We report here the distance to the site's neighbours and change in volume per atom of 13 point defects in crystals that contain sulfur. Each value comes from an r2SCAN+D3(BJ) calculation run in the unnamed code.

| crystal | crystal structure | defect | mean distance to neighbours (Å) | change in volume (%) |
|---|---|---|---|---|
| MoS2 | P6_3/mmc | Cr-doped, cell of 24 atoms | 2.3211 | -1.13 |
| Nb2WMoS8 | Pmm2 | P-doped, cell of 24 atoms | 2.4283 | -0.36 |
| ZnS | P6_3mc | Ge-doped, cell of 48 atoms | 2.4322 | 0.74 |
| NbMoS4 | Cm | 25% Ta | 2.4423 | 0.09 |
| WMoS4 | Cm | Se-doped, cell of 36 atoms | 2.5236 | 0.69 |
| MoTeS | R3m | 14.3% As | 2.5350 | -0.63 |
| Mo4Te3S5 | P3m1 | Se-doped, cell of 48 atoms | 2.5474 | 0.46 |
| NbSn2Se3S3 | P3m1 | As-doped, cell of 36 atoms | 2.5736 | -0.16 |
| NbS2 | P6_3/mmc | In-doped, cell of 24 atoms | 2.5986 | 2.74 |
| As2S3 | P2_1/c | 2.78% Br | 2.7784 | -0.34 |
| Bi3Te2S | P-3m1 | Se-doped, cell of 48 atoms | 2.8881 | -0.55 |
| PtSnSeS3 | P3m1 | I-doped, −0.8% biaxial strain in the (0001) plane, cell of 24 atoms | 3.0097 | 2.45 |
| Hf2TeSeS2 | P3m1 | Bi-doped, cell of 24 atoms | 3.0526 | -0.40 |

Among these crystals, In-doped NbS2 has the largest change in volume per atom (2.74 %), while Cr-doped MoS2 has the smallest (-1.13 %). In this table, the change in volume per atom and the distance to the site's neighbours show no clear relation to each other.